### Crystals that contain mercury and their calculated density and volume per atom

We calculate the density and volume per atom of 17 crystals that contain mercury with SevenNet-0, using SevenNet, and collect the values in the table below. The mean atomic mass is given by the formula and is not a calculated result.

```
crystal	density (g/cm³)	volume per atom (Å³)	mean atomic mass (u)
Hg8Te3Se2S3 (P4mm)	6.6	35.20	140
Ag2HgSnTe4 (Pmm2)	6.2	35.19	131
Mg4HgTe5 (I-4)	4.4	35.01	94
CdHgTeSe (R3m)	6.4	33.52	130
HgTe (P3_221)	8.2	33.16	164
HgPbSeS (Pmm2)	6.5	33.00	130
Cs2HgPdCl6 (I4/mmm)	4.0	32.97	79
Au2HgSiTe4 (I-42m)	7.3	32.01	142
Li2HgSiTe4 (I-42m)	5.0	30.95	94
HgCdSe2 (P3m1)	6.4	30.46	118
MgHg5Se3S3 (P3m1)	6.7	28.25	113
Ag2HgSiTeSe2O (Cm)	6.0	25.76	93
Mg3Hg2SeS4 (R3m)	4.5	25.29	68
Zn3HgSe2S2 (P3m1)	5.4	23.60	77
Sc4HgPb (P-6m2)	6.9	23.48	98
Cu2HgSnS4 (Pmn2_1)	5.4	21.94	72
Rb2CdHgF6 (Fm-3m)	5.2	19.09	60
```

The volume per atom ranges from 19.09 Å³ for Rb2CdHgF6 to 35.20 Å³ for Hg8Te3Se2S3. Crystals with a higher mean atomic mass tend to have a larger volume per atom as well, though the relation is not strict. An exception is Au2HgSiTe4: its mean atomic mass of 142 u is higher than that of Mg4HgTe5 (94 u), while its volume per atom of 32.01 Å³ is smaller than that of Mg4HgTe5 (35.01 Å³). Mg4HgTe5 and Ag2HgSiTeSe2O have nearly the same mean atomic mass, 94 u and 93 u, but their volume per atom differs clearly: 35.01 Å³ against 25.76 Å³.